## Outward shift of the neighbours and maximum shift of a host atom of zinc vacancies, calculated

Calculated values of outward shift of the neighbours and maximum shift of a host atom follow for 6 zinc vacancies. Method: r2SCAN. Program: VASP.

| crystal | crystal structure | defect | mean outward shift of neighbours (Å) | max. shift of a host atom (Å) |
|---|---|---|---|---|
| MgZn2Te3 | P3m1 | Zn vacancy (site 4 of 4), cell of 35 atoms | -0.06 | 0.10 |
| Cu2ZnSnS4 | I-4 | Zn vacancy, cell of 31 atoms | -0.06 | 0.10 |
| KZnBi | P4/nmm | Zn vacancy, cell of 23 atoms | -0.03 | 0.11 |
| Zn2Pt | antifluorite | Zn vacancy, cell of 23 atoms | -0.02 | 0.02 |
| Mg3Zn3SeS5 | P3m1 | Zn vacancy (next to 4 S), cell of 35 atoms | 0.08 | 0.15 |
| ZnGeN2 | R-3m | Zn vacancy, cell of 27 atoms | 0.08 | 0.09 |

Knowing the maximum shift of a host atom of a crystal in this table does not help predict its outward shift of the neighbours.